Minimum direct gaps of crystals of four elements

Logged here are 18 crystals of four elements with their minimum direct gaps, computed at the HSE06@PBE level using GPAW. The geometries used here come from an earlier relaxation with PBE. Mean atomic masses are worked out from the formulae alone and are not part of the computed results.

| crystal | mean atomic mass (u) | minimum direct gap (eV) |
|---|---|---|
| Li16Sb2N8O (R-3) | 18 | 3.593 |
| Be2GaN2Cl (P-6m2) | 25 | 2.419 |
| Li2AlAgN2 (Pmn2_1) | 29 | 1.485 |
| AlGaTeO6 (P-42_1m) | 36 | 3.002 |
| YAlGa2N4 (Cm) | 39 | 3.054 |
| HfSiGe2O8 (P3) | 40 | 5.424 |
| KAuSeO6 (P312) | 46 | 2.947 |
| K4TaSbO6 (P3) | 46 | 4.324 |
| RbZr2InO6 (I-42m) | 48 | 3.129 |
| Ba2CaTeO6 (I4/m) | 54 | 4.769 |
| Cs2Mg3SeN2 (P6/mmm) | 56 | 0.902 |
| ZrHf2SnO8 (Cmmm) | 58 | 4.519 |
| MgBe2Pb2S5 (C2/m) | 62 | 1.872 |
| K2LaLuS4 (C2/m) | 65 | 3.518 |
| Cs2SrZnBr6 (I4/m) | 90 | 3.964 |
| CsRbSnBr6 (F-43m) | 91 | 2.400 |
| LaLuTl2S4 (C2/m) | 106 | 2.439 |
| K2SnPbI6 (P4/mmm) | 117 | 1.278 |

The minimum direct gap is largest for HfSiGe2O8 (5.424 eV) and smallest for Cs2Mg3SeN2 (0.902 eV). Mean atomic mass and minimum direct gap do not appear to be connected in any clear way across these crystals. Mean minimum direct gap: 3.963 eV for the 8 crystals that contain oxygen, 2.333 eV for all the others.

A caution: some of these crystals exist only on paper, and calculations like these cannot show whether they can be made.